# Computed band gap and ionisation energy of films that contain gallium

This log entry collects the band gap and ionisation energy of 12 films that contain gallium, calculated at the PBE level in Quantum ESPRESSO 7.5.

```
crystal             crystal structure                    film  band gap (eV)  ionisation energy (eV)
AlGaO3(001)                      C2/m                   5.6 Å            1.7                     7.0
Al3Ga2N5(11-20)                     –  8 Å, Ga at the surface            2.3                     5.9
Al2GaP3(100)                    I-4m2                   3.9 Å            2.2                     5.9
Al3Ga2AsP4(11-20)                 R3m                   3.9 Å            2.0                     5.8
Al4GaP5(11-20)                    R3m                   7.8 Å            1.4                     5.7
Al3GaAs3P(11-20)                  R3m                   4.0 Å            1.9                     5.6
GaAlP2(11-20)                     R3m                   7.8 Å            1.4                     5.6
AlGaInP3(010)                    Imm2                   6.0 Å            0.5                     5.3
Ga4As3P(11-20)                    R3m                   4.0 Å            1.6                     5.3
Al2GaIn2As5(11-20)                R3m                   8.4 Å            1.2                     5.1
GaAlSb2(11-20)                    R3m                   4.4 Å            1.2                     5.0
GaIn3Sb4(010)                      Cm                   4.6 Å            1.0                     4.8
```

- Set side by side, band gap and ionisation energy mostly move in the same direction, a larger band gap going with a higher ionisation energy.
- An exception is GaAlSb2(11-20) against AlGaInP3(010). Its band gap is larger (1.2 eV against 0.5 eV), yet its ionisation energy is lower (5.0 eV against 5.3 eV).
- Looking down the band gap column, the values run from 0.5 eV for AlGaInP3(010) to 2.3 eV for Al3Ga2N5(11-20).